The table lists the shear modulus and elastic constant C44 of 9 crystals of two elements, all calculated with MACE-MPA-0 in MACE 0.3.16.

| crystal | shear modulus (GPa) | C44 (GPa) |
|---|---|---|
| Pd4Mo (I4/m) | 78.82 | 112.95 |
| NiAg (R-3m) | 48.37 | 41.12 |
| SrBr2 (fluorite) | 8.11 | 3.40 |
| Pt3Ru2 (R-3m) | 102.28 | 63.42 |
| FeSi (P2_13) | 126.99 | 124.31 |
| Cd2Pt (antifluorite) | 14.23 | 16.18 |
| Mg7Ta (Fm-3m) | 24.50 | 45.15 |
| MgCl2 (I-42d) | 3.57 | 4.44 |
| CaGe2 (R-3m) | 32.62 | 37.30 |

- The highest shear modulus belongs to FeSi, at 126.99 GPa, and the lowest shear modulus to MgCl2, at 3.57 GPa.
- Crystals with a higher shear modulus tend to have a higher elastic constant C44 as well, though not in every case.
- Take NiAg and Mg7Ta: the shear modulus is higher for NiAg (48.37 GPa against 24.50 GPa), but the elastic constant C44 is lower (41.12 GPa against 45.15 GPa).